# Crystals of space group P6/mmm: computed Fermi velocity and density of states near the Fermi level

Here are the calculated Fermi velocity and density of states near the Fermi level for 12 crystals of space group P6/mmm, obtained with PBEsol in FLEUR. The crystal structures had been relaxed with r2SCAN before these calculations.

```
crystal,mean Fermi velocity (×10⁵ m/s),DOS within 0.2 eV of the Fermi level (states/eV per atom)
Cu2W,2.7,0.90
Cu2Mo,2.9,0.88
LaCd2,4.8,0.79
TiCu2,4.0,0.71
CaZn2,6.1,0.67
SiSb,13.1,0.50
MoB2,6.4,0.50
VB2,5.0,0.40
NbB2,8.2,0.34
TaCu2,5.2,0.34
TaB2,8.7,0.34
NbAu2,5.8,0.33
```

The Fermi velocity is highest for SiSb (13.1 ×10⁵ m/s) and lowest for Cu2W (2.7 ×10⁵ m/s). The Fermi velocity and the density of states near the Fermi level mostly run opposite: where the Fermi velocity is higher, the density of states near the Fermi level tends to be lower. Compare SiSb with NbAu2: Fermi velocity 13.1 ×10⁵ m/s against 5.8 ×10⁵ m/s, density of states near the Fermi level 0.50 states/eV per atom against 0.33 states/eV per atom. The Fermi velocity of SiSb is higher, and still its density of states near the Fermi level is higher. Down one group, with the rest of the formula fixed, the Fermi velocity rises at each step: VB2 5.0 ×10⁵ m/s, NbB2 8.2 ×10⁵ m/s, TaB2 8.7 ×10⁵ m/s.